## Calculated lattice parameter c and mean nearest-neighbour distance for crystals of space group P3m1

The following table contains calculated values: the lattice parameter c and mean nearest-neighbour distance of 8 crystals of space group P3m1, obtained with revPBE in ABINIT. The mean atomic mass is not a result of the calculations. It follows directly from the chemical formula.

| crystal | c (Å) | mean nearest-neighbour distance (Å) | mean atomic mass (u) |
|---|---|---|---|
| GaInN2 | 5.5968 | 2.03 | 53.14 |
| Si3Sn | 6.7552 | 2.44 | 50.74 |
| YGaN2 | 5.5520 | 2.06 | 46.66 |
| MgSnN2 | 5.6402 | 2.08 | 42.76 |
| ScGaN2 | 5.3397 | 2.02 | 35.67 |
| MgGeN2 | 5.4415 | 1.90 | 31.24 |
| GaAlN2 | 5.1670 | 1.93 | 31.18 |
| MgSiN2 | 5.3389 | 1.80 | 20.10 |

A tendency can be seen in the table: a larger mean nearest-neighbour distance mostly comes with a larger lattice parameter c. An exception is YGaN2. Its mean nearest-neighbour distance of 2.06 Å exceeds the 2.03 Å of GaInN2, but its lattice parameter c, 5.5520 Å, is smaller than that of GaInN2, 5.5968 Å. Consider the series MgSiN2 1.80 Å, MgGeN2 1.90 Å, MgSnN2 2.08 Å. Only one element differs from step to step, each time the next one down its group, and the mean nearest-neighbour distance becomes larger at each step. Of the crystals listed, Si3Sn has the largest mean nearest-neighbour distance, 2.44 Å, and MgSiN2 the smallest, 1.80 Å.